## Overview of band gap and effective electron mass in crystals that contain carbon

For 6 crystals that contain carbon, the band gap and effective electron mass were calculated with r2SCAN+rVV10 using VASP 6.6.1, and the results are given below. These calculations start from structures relaxed with another method, HSE06+D3. The mean atomic mass is not a calculated result but follows from the formula.

```
crystal   structure  band gap (eV)  electron mass (mₑ)  mean atomic mass (u)
Te2C           Pnma          1.177               0.901                 89.07
H3C4S2NO        P-1          1.402               1.077                 13.20
H7C11N       P2_1/c          2.332               1.564                  8.06
CS14           R-3m          2.766               0.672                 30.72
HgH6C2       P2_1/c          4.534               0.942                 25.63
CO2            Pnma          7.172               0.735                 14.67
```

The effective electron mass ranges from 0.672 mₑ for CS14 to 1.564 mₑ for H7C11N. As a tendency, mean atomic mass and effective electron mass move in opposite directions across these crystals. Against this tendency, Te2C combines a higher mean atomic mass than CS14 (89.07 u against 30.72 u) with an effective electron mass that is larger (0.901 mₑ against 0.672 mₑ). The mean effective electron mass is 1.194 mₑ among the 3 crystals that contain hydrogen and 0.769 mₑ among the others.